Listed below are the maximum lasting d-shell moment and maximum instantaneous d-shell moment of 14 crystals of space group P4/mmm, as calculated with PBEsol+DMFT in w2dynamics 1.1.5 on the bands of Quantum ESPRESSO 7.5. The geometries come from an earlier relaxation with PBEsol. The DMFT results are for the paramagnetic state at 600 K.

```
crystal     max. lasting moment of a d shell (μB)  max. instantaneous moment of a d shell (μB)
Mn4Co3Ni                                     3.37                                          3.6
Mn2AlCo4Ge                                   3.32                                          3.5
Mn3GaCo4                                     3.29                                          3.5
FePt3                                        2.87                                          3.0
MnSn2                                        2.74                                          3.1
FeNi2Pd                                      2.72                                          2.9
FePt                                         2.54                                          2.8
MnFe6Ge                                      2.36                                          2.9
FeCo2Pt                                      2.28                                          2.6
Mn2Al3Co                                     2.21                                          2.7
FeCu                                         2.08                                          2.5
FeNi                                         2.08                                          2.5
MnFeIr6                                      1.09                                          2.3
AgRu                                         0.45                                          1.6
```

Sorting by maximum lasting d-shell moment brings out a trend: the maximum instantaneous d-shell moment is mostly larger where the maximum lasting d-shell moment is larger, even if not in every case. Against this tendency, FePt3 has a larger maximum lasting d-shell moment than MnSn2 (2.87 μB against 2.74 μB) but a smaller maximum instantaneous d-shell moment (3.0 μB against 3.1 μB). Of all entries, Mn4Co3Ni has the largest maximum instantaneous d-shell moment (3.6 μB) and AgRu the smallest (1.6 μB).